For 11 cobalt-doped crystals that contain oxygen, substitution energy and gap between filled and empty levels were calculated with PBEsol in the unnamed code, and the table gives the results.

```
crystal  crystal structure                      defect  substitution energy (eV)  gap between filled and empty levels (eV)
BiFeO3                 R3c  Co-doped, cell of 30 atoms                       1.2                                      0.00
ZnO               wurtzite  Co-doped, cell of 48 atoms                       2.0                                      0.00
GaInO3            P6_3/mmc  Co-doped, cell of 40 atoms                       3.5                                      0.00
LaAlO3                R-3c  Co-doped, cell of 40 atoms                       6.5                                      0.06
MgAl2O4               Cmcm  Co-doped, cell of 70 atoms                       6.2                                      0.23
CrBO3                 R-3c  Co-doped, cell of 40 atoms                       2.6                                      0.61
GeO2              P4_12_12  Co-doped, cell of 24 atoms                       4.0                                      0.69
YCuO2                 R-3m  Co-doped, cell of 28 atoms                       0.9                                      0.79
AlCuO2            P6_3/mmc  Co-doped, cell of 32 atoms                       4.8                                      0.97
AlAgO2            P6_3/mmc  Co-doped, cell of 32 atoms                       4.8                                      1.15
ZnGa2O4             spinel  Co-doped, cell of 28 atoms                       2.2                                      1.29
```

Gap between filled and empty levels and substitution energy show no clear relation in this table.

Neutral defects only. Their energies are for atoms exchanged with the pure elements.